## Overview of longitudinal speed of sound and mean nearest-neighbour distance in crystals of space group C2/m

For 9 crystals of space group C2/m, the table gives the longitudinal speed of sound and mean nearest-neighbour distance calculated with SevenNet-0 in SevenNet.

| crystal | longitudinal speed of sound (km/s) | mean nearest-neighbour distance (Å) |
|---|---|---|
| AgAu3Pd2 | 3.31 | 2.87 |
| Sr2ZrPbO6 | 5.63 | 2.20 |
| ZrRuPb2O6 | 5.25 | 2.14 |
| Ca2HfRuO6 | 6.32 | 2.09 |
| Sc2AlCu3O6 | 6.68 | 1.90 |
| Sc3In2N5 | 7.15 | 2.26 |
| Cu2AgPt | 3.90 | 2.66 |
| TiCu | 4.79 | 2.48 |
| Co3NiCu2 | 5.28 | 2.48 |

In most cases, the crystals whose mean nearest-neighbour distance is larger have a lower longitudinal speed of sound. One exception is Sc3In2N5: its mean nearest-neighbour distance is larger than that of ZrRuPb2O6 (2.26 Å against 2.14 Å), yet its longitudinal speed of sound is higher (7.15 km/s against 5.25 km/s). The largest mean nearest-neighbour distance in the table belongs to AgAu3Pd2 (2.87 Å), the smallest to Sc2AlCu3O6 (1.90 Å).